## Computed values for point defects in crystals that contain tin: change in volume per atom and substitution energy

Calculations with r2SCAN+D3(BJ) in the unnamed plane-wave code give the change in volume per atom and substitution energy for each of the 10 point defects in crystals that contain tin in the table.

| crystal | crystal structure | defect | change in volume (%) | substitution energy (eV) |
|---|---|---|---|---|
| SnSeS | P3m1 | P-doped, cell of 27 atoms | -2.247 | 2.19 |
| NbSnSeS3 | Cm | N-doped, cell of 36 atoms | -1.633 | 1.34 |
| Si2SnC3 | Cm | P-doped, cell of 24 atoms | -0.691 | 2.09 |
| ZnSnP2 | I-42d | Mg-doped, cell of 40 atoms | -0.458 | 0.82 |
| TiSnSe2S2 | P3m1 | Ta-doped, cell of 24 atoms | -0.167 | 1.03 |
| Sn2SeS3 | R-3m | Br-doped, cell of 24 atoms | 0.430 | -0.20 |
| Cu2ZnSnSe4 | I-4 | Li-doped, cell of 32 atoms | 0.566 | -1.93 |
| CdSn2O3 | C2/m | F-doped, cell of 36 atoms | 1.194 | 0.11 |
| BeCdSn2As4 | I-42m | Li-doped, cell of 40 atoms | 1.199 | 0.37 |
| TaSn2Se4S2 | P3m1 | Cl-doped, cell of 36 atoms | 1.260 | -0.75 |

There is a general trend in the table. When the substitution energy is higher, the change in volume per atom is in most cases smaller. Compare Li-doped BeCdSn2As4 with Br-doped Sn2SeS3: the substitution energy is higher for Li-doped BeCdSn2As4 (0.37 eV) than for Br-doped Sn2SeS3 (-0.20 eV), while the change in volume per atom of Li-doped BeCdSn2As4 (1.199 %) is larger than that of Br-doped Sn2SeS3 (0.430 %). This is an exception to the tendency. The highest substitution energy belongs to P-doped SnSeS, at 2.19 eV. The lowest substitution energy belongs to Li-doped Cu2ZnSnSe4, at -1.93 eV. The energies are for neutral defects, where atoms are exchanged with the pure elements.